## Estimated Vickers hardness, elastic constant C11, transverse speed of sound and longitudinal speed of sound of crystals that contain gallium

For 13 crystals that contain gallium, the estimated Vickers hardness, elastic constant C11, transverse speed of sound and longitudinal speed of sound below were calculated with CHGNet 0.3.0 using the chgnet package.

| crystal | structure | estimated Vickers hardness (GPa) | C11 (GPa) | transverse speed of sound (km/s) | longitudinal speed of sound (km/s) |
|---|---|---|---|---|---|
| GaInAs2 | P3m1 | 0.37 | 47 | 0.687 | 3.0 |
| GaAlSb2 | P-4m2 | 0.85 | 50 | 1.091 | 3.2 |
| GaSb | wurtzite | 1.00 | 36 | 1.116 | 2.6 |
| Ga4As3P | P-43m | 1.32 | 61 | 1.345 | 3.6 |
| Ga4As3N | P-43m | 1.53 | 49 | 1.393 | 3.2 |
| GaAlAs2 | P-4m2 | 1.56 | 64 | 1.549 | 3.9 |
| Ga2BAs3 | P3m1 | 2.35 | 93 | 1.728 | 4.4 |
| GaP | wurtzite | 2.44 | 117 | 2.004 | 5.2 |
| GaP | R-3m | 2.49 | 87 | 2.035 | 4.5 |
| GaIn3N4 | R3m | 4.10 | 146 | 2.043 | 4.7 |
| GaAlP2 | P-4m2 | 2.68 | 103 | 2.372 | 5.6 |
| GaInN2 | P3m1 | 6.14 | 183 | 2.522 | 5.3 |
| GaN | wurtzite | 9.70 | 320 | 3.284 | 7.3 |

The elastic constant C11 ranges from 36 GPa for GaSb to 320 GPa for GaN. Where the longitudinal speed of sound is higher, the elastic constant C11 is mostly higher as well. Against this, GaAlP2 has a higher longitudinal speed of sound than GaIn3N4 (5.6 km/s against 4.7 km/s) but a lower elastic constant C11 (103 GPa against 146 GPa). Down the group, the elastic constant C11 decreases step by step: GaAlP2 103 GPa, GaAlAs2 64 GPa, GaAlSb2 50 GPa.